**Elastic constant C13 and elastic constant C44 of crystals of space group P4/mmm that contain platinum**

The values below are calculated, not measured. They give the elastic constant C13 and elastic constant C44 of 17 crystals of space group P4/mmm that contain platinum, from SevenNet-l3i5 runs in SevenNet.

```
crystal     C13 (GPa)  C44 (GPa)
Zr2CuPt           123      44.33
CoNi6Pt           200     110.59
Ni3PtSi8          155      21.88
NiPt2Sn           147      52.46
Ti2PtRh           170      48.81
Ti4Co5Pt          155      45.05
FeNi6Pt           188     111.41
Co9PdPt2          155     125.91
ZnCd2Pt            94      25.84
Ni9PdPt2          166      92.33
Al2PtRh           177      54.09
FePd6Pt           116      82.54
Fe6CoPt           217      96.25
Fe5Co4Pt          194     133.22
Fe3Pt2             50      37.31
Ta2CuPt           163      56.85
Al4Co2NiPt        165      70.94
```

The elastic constant C13 is highest for Fe6CoPt (217 GPa) and lowest for Fe3Pt2 (50 GPa). The table shows a trend. When the elastic constant C44 is higher, the elastic constant C13 is mostly higher too.

Al2PtRh and Co9PdPt2 are a counterexample. With 125.91 GPa against 54.09 GPa, Co9PdPt2 has the higher elastic constant C44. But its elastic constant C13 is lower: 155 GPa, against 177 GPa for Al2PtRh. Split the table in two. The 6 crystals that contain cobalt have a mean elastic constant C13 of 181 GPa. The remaining ones average 141 GPa.